**Calculated electron affinity, ionisation energy and band gap for films with (001) faces**

For 19 films with (001) faces, the table gives electron affinity, ionisation energy and band gap. Everything in it was computed with HSE06 in VASP. Before these calculations, the structures had been relaxed with PBE, which is another method.

```
crystal       crystal structure                   film  electron affinity (eV)  ionisation energy (eV)  band gap (eV)
SiO2(001)              P4_12_12                 12.4 Å                     3.9                    9.34            5.4
ZnWO4(001)                 P2/c                 10.0 Å                     4.2                    8.91            4.7
ZrSiO4(001)              I4_1/a                 10.6 Å                     2.9                    8.54            5.7
LiCl(001)             rock salt                 12.9 Å                     1.0                    8.06            7.0
TiO2(001)                  C2/m                 19.0 Å                     4.0                    7.94            4.0
Ge5S2O8(001)                  –  9 Å, S at the surface                     5.0                    7.75            2.7
RbBH4(001)                F-43m                 13.9 Å                     0.8                    7.50            6.7
HfTiO4(001)                P2/c                  7.7 Å                     3.3                    7.10            3.8
CsI3(001)                  Pnma                 10.5 Å                     3.9                    6.75            2.8
CsCl(001)             rock salt                 10.6 Å                     1.0                    6.73            5.7
Li2HIO(001)                Pnma                 13.2 Å                     1.8                    6.52            4.8
MgO(001)              rock salt                  4.3 Å                     1.7                    6.37            4.7
Ge(001)                P4_32_12        3.6 Å, H-capped                     2.7                    6.26            3.6
CsGaS2(001)                C2/c                 13.8 Å                     2.3                    5.94            3.7
Si(001)                 diamond       12.3 Å, H-capped                     3.6                    5.41            1.8
SrO(001)              rock salt                 10.4 Å                     1.2                    4.52            3.4
SnSe(001)             rock salt                 12.1 Å                     3.5                    4.39            0.8
Ba2TiO4(001)             I4/mmm                 13.5 Å                     1.0                    4.15            3.2
ScN(001)              rock salt                 13.6 Å                     3.1                    4.06            1.0
```

Of all the crystals listed, SiO2(001) has the highest ionisation energy and ScN(001) the lowest ionisation energy: 9.34 eV and 4.06 eV, respectively. Broadly, the crystals with a larger band gap are the ones with a higher ionisation energy, though there are exceptions. One exception is MgO(001) compared with Ge5S2O8(001): the band gap of MgO(001) is larger (4.7 eV against 2.7 eV), but its ionisation energy is lower, at 6.37 eV against 7.75 eV.